### Crystals of three elements: minimum direct gaps

We calculated the minimum direct gaps for 17 crystals of three elements using PBE0@PBE in GPAW, and the results are gathered in the table. The crystal structures were relaxed beforehand with PBEsol, a different method from the one used for the values here. The mean atomic mass in the table is taken from the formula, not from the calculations.

```
crystal,minimum direct gap (eV),mean atomic mass (u)
Ca3SbN (Pm-3m),1.98,51
SrAs2O6 (P-31m),6.39,37
MgGeO2 (R-3m),3.14,32
NaBiSe2 (R-3m),2.42,97
SrZnO2 (Pnma),4.64,46
K4HBr3 (P4/mmm),5.47,50
Si4GeC5 (P3m1),4.55,25
CsSnI3 (Pnma),3.37,126
BeMoO4 (F-43m),6.77,28
WPbO4 (I4_1/a),5.30,76
Li4GeO4 (P-1),6.69,18
Ca3AsBr3 (Pm-3m),3.31,62
K2WO4 (C2/m),7.20,47
LiGaS2 (Pna2_1),4.83,35
MgCd2S3 (P3m1),3.28,58
ZrSi4C5 (P3m1),2.16,26
Y2AlN3 (I4/mmm),2.44,41
```

If you sort the entries by mean atomic mass, the minimum direct gap does not follow any clear pattern. The 7 crystals that contain oxygen have a mean minimum direct gap of 5.73 eV. The others average 3.38 eV. The minimum direct gap spans a range from 1.98 eV for Ca3SbN up to 7.20 eV for K2WO4, which mark the smallest and largest values in the set.